Crystals of four elements: calculated minimum optical phonon frequency, elastic constant C11 and elastic constant C12

Calculations were carried out with UPET at the PET-OMat-S level for 11 crystals of four elements. The minimum optical phonon frequency, elastic constant C11 and elastic constant C12 obtained are listed below.

| crystal | min. optical phonon at Γ (cm⁻¹) | C11 (GPa) | C12 (GPa) |
|---|---|---|---|
| Sn8Te4SeS3 (R-3m) | -53 | 74.85 | 29 |
| Cs2BaTiS4 (P-3m1) | -79 | 34.21 | 30 |
| AlGa5As2P4 (P3m1) | 40 | 120.68 | 35 |
| MgCd3SeS3 (R3m) | 31 | 76.49 | 41 |
| In8Sb3As4N (P3m1) | 19 | 56.56 | 42 |
| ZrTiInC (P-6m2) | 60 | 227.96 | 65 |
| LaMgNi2S6 (Fm-3m) | -226 | 121.18 | 70 |
| Mg2ZnCdO4 (R-3m) | 85 | 258.42 | 99 |
| TaV2SiC2 (P3m1) | 67 | 368.01 | 122 |
| FeNiPdPt (R3m) | 61 | 298.51 | 131 |
| ZnFeCoSi (F-43m) | 146 | 119.57 | 153 |

The highest minimum optical phonon frequency in the table is found for ZnFeCoSi (146 cm⁻¹), and the lowest for LaMgNi2S6 (-226 cm⁻¹). A tendency is observed for the minimum optical phonon frequency to be higher where the elastic constant C12 is higher. LaMgNi2S6 goes against this: its elastic constant C12 is higher than that of AlGa5As2P4 (70 GPa against 35 GPa), yet its minimum optical phonon frequency is lower (-226 cm⁻¹ against 40 cm⁻¹). A mean minimum optical phonon frequency of -82 cm⁻¹ is obtained for the 4 crystals that contain sulfur, compared with 68 cm⁻¹ for the rest. By convention, imaginary frequencies are listed in the table with a negative sign, and a structure for which they appear is not stable in this form.